Calculated change in volume per atom and distance to the site's neighbours for point defects in crystals that contain oxygen

We ran rev-vdW-DF2 calculations in VASP for 13 point defects in crystals that contain oxygen, and the table shows the resulting change in volume per atom and distance to the site's neighbours.

| crystal | crystal structure | defect | change in volume (%) | mean distance to neighbours (Å) |
|---|---|---|---|---|
| VCuO4 | Imma | 16.7% Cr | -0.2 | 1.641 |
| SnPbO2 | Imma | 12.5% Al | -2.6 | 1.838 |
| CuSe2O5 | C2/c | Fe-doped, cell of 32 atoms | -0.7 | 1.984 |
| TlSbO2 | P4mm | Ge-doped, −2.25% biaxial strain in the (001) plane, cell of 32 atoms | -2.2 | 1.987 |
| Li2CuAgH4O4 | P2 | Mg-doped, cell of 24 atoms | 3.6 | 1.988 |
| FeClO | P2/c | Sn-doped, cell of 36 atoms | 2.3 | 2.035 |
| CuSn5O6 | P4mm | 10% Ga | -2.0 | 2.058 |
| CrAlCl2O2 | Pmm2 | Co-doped, cell of 24 atoms | -0.6 | 2.067 |
| MnH2O2 | C2/m | Ni-doped, cell of 30 atoms | -2.2 | 2.104 |
| LiHO | P4/nmm | Mn-doped, cell of 48 atoms | 2.9 | 2.153 |
| WSeO | P-6m2 | 12.5% Nb | -0.5 | 2.161 |
| PbHClO | Pnma | Sb-doped, cell of 32 atoms | 0.4 | 2.215 |
| Bi2BrClO2 | P4mm | Cd-doped, cell of 24 atoms | -0.8 | 2.379 |

Knowing the change in volume per atom of a crystal here tells you little about its distance to the site's neighbours.